# The ionisation energy and mean nearest-neighbour distance of single layers

We calculate the ionisation energy and mean nearest-neighbour distance of 10 single layers with PBE+D3(BJ), using the unnamed code, and collect the values in the table below.

| crystal | ionisation energy (eV) | mean nearest-neighbour distance (Å) |
|---|---|---|
| V2O5 | 8.79 | 1.70 |
| ZrSnS4 | 6.54 | 2.56 |
| PtS2 | 6.36 | 2.39 |
| TiSnS4 | 6.33 | 2.47 |
| GeP | 5.61 | 2.35 |
| Bi2Te3 | 5.37 | 3.09 |
| ScSbTe3 | 5.19 | 2.91 |
| Sb2Se3 | 5.17 | 2.71 |
| Sb2Te3 | 4.89 | 3.02 |
| As2Te3 | 4.72 | 2.73 |

On the whole, the mean nearest-neighbour distance falls as the ionisation energy rises, with some exceptions. Compared with GeP, ZrSnS4 has a higher ionisation energy, 6.54 eV against 5.61 eV, but a mean nearest-neighbour distance that is larger, 2.56 Å against 2.35 Å. Averaged over the 4 crystals that contain tellurium, the ionisation energy is 5.04 eV, compared with 6.47 eV for the rest.